Density of states near the Fermi level, defect formation energy and maximum shift of a host atom, computed for point defects in crystals that contain silicon

This table covers 13 point defects in crystals that contain silicon. Their density of states near the Fermi level, defect formation energy and maximum shift of a host atom were calculated with r2SCAN using the unnamed code.

\begin{tabular}{lrrrrr}
\hline
crystal & crystal structure & defect & DOS within 0.4 eV of the Fermi level (states/eV per atom) & defect formation energy (eV) & max. shift of a host atom (Å) \\
\hline
Si4GeC3 & Amm2 & Ge interstitial, cell of 49 atoms & 0.072 & 4.94 & 1.28 \\
Si5GeSnC & Cm & Si vacancy (site 4 of 5), cell of 31 atoms & 0.154 & 0.68 & 0.91 \\
SiGe2Pb & Cm & Pb vacancy (site 2 of 2), cell of 31 atoms & 0.257 & 2.04 & 0.62 \\
BaSi2 & CdI2 type & C interstitial, cell of 28 atoms & 0.337 & 2.27 & 0.36 \\
LaFeSi & P4/nmm & Fe interstitial, cell of 25 atoms & 0.779 & 2.32 & 0.28 \\
PtSi & Pnma & Si vacancy, cell of 31 atoms & 0.218 & 0.55 & 0.16 \\
ThTc2Si2 & I4/mmm & Si-on-Tc antisite, +1.6\% biaxial strain in the (001) plane, cell of 25 atoms & 0.717 & 0.83 & 0.14 \\
YNbBe2Si2 & P-3m1 & Be vacancy, cell of 23 atoms & 0.256 & 0.77 & 0.13 \\
Co3NiSi8 & R-3m & Co vacancy (site 1 of 2), cell of 35 atoms & 0.226 & 2.52 & 0.11 \\
TiReSi & P-62m & Re-on-Si antisite (6-fold site), cell of 27 atoms & 0.341 & 3.90 & 0.10 \\
LaSi2 & I4\_1/amd & Si vacancy, cell of 29 atoms & 0.408 & -0.76 & 0.09 \\
W3MoSi8 & Cmmm & W vacancy (site 1 of 2), cell of 35 atoms & 0.106 & 3.53 & 0.08 \\
NiSi & Pmmn & Ni vacancy, cell of 31 atoms & 0.282 & 1.01 & 0.05 \\
\hline
\end{tabular}

Between the Si vacancy in LaSi2, at -0.76 eV, and the Ge interstitial in Si4GeC3, at 4.94 eV, lie all other defect formation energies of the table. The defect formation energy gives little guide to the density of states near the Fermi level here.

Each defect is neutral, and its energy assumes that atoms are exchanged with the pure elements.